Crystals of space group P3m1: band gap, elastic constant C44 and shear modulus

Calculations with rev-vdW-DF2 in VASP gave the band gap, elastic constant C44 and shear modulus listed here for 13 crystals of space group P3m1.

\begin{tabular}{lrrr}
\hline
crystal & band gap (eV) & C44 (GPa) & shear modulus (GPa) \\
\hline
Ge3Te2Se & 0.6 & 32 & 26.9 \\
NbPtSe2S2 & 0.0 & 19 & 28.7 \\
AlSnPS & 0.7 & 13 & 20.6 \\
NbWSe2S2 & 0.0 & 13 & 32.6 \\
HgGeSe & 0.0 & 11 & 7.1 \\
GeSeS & 0.0 & 10 & 19.7 \\
HfSnS4 & 1.0 & 8 & 22.1 \\
GeIBr & 2.0 & 7 & 10.3 \\
SnIBr & 1.8 & 7 & 7.5 \\
PbIBr & 2.3 & 7 & 7.1 \\
CdIBr & 2.0 & 5 & 8.8 \\
SrIBr & 3.9 & 5 & 6.5 \\
Ag2PbSbI & 0.4 & 4 & 6.7 \\
\hline
\end{tabular}

A higher elastic constant C44 is, as a rule, accompanied by a higher shear modulus. HgGeSe departs from this pattern relative to GeIBr. Its elastic constant C44 is higher, 11 GPa against 7 GPa, while its shear modulus is lower, 7.1 GPa against 10.3 GPa. The same holds for PbIBr and CdIBr: although the elastic constant C44 of PbIBr is higher, at 7 GPa against 5 GPa for CdIBr, the shear modulus of PbIBr is lower, at 7.1 GPa against 8.8 GPa. Averaged over the 6 crystals that contain iodine, the shear modulus is 7.8 GPa. For the rest it is 22.5 GPa.

Some of these crystals exist only on paper. Calculations like these do not show whether they can be made.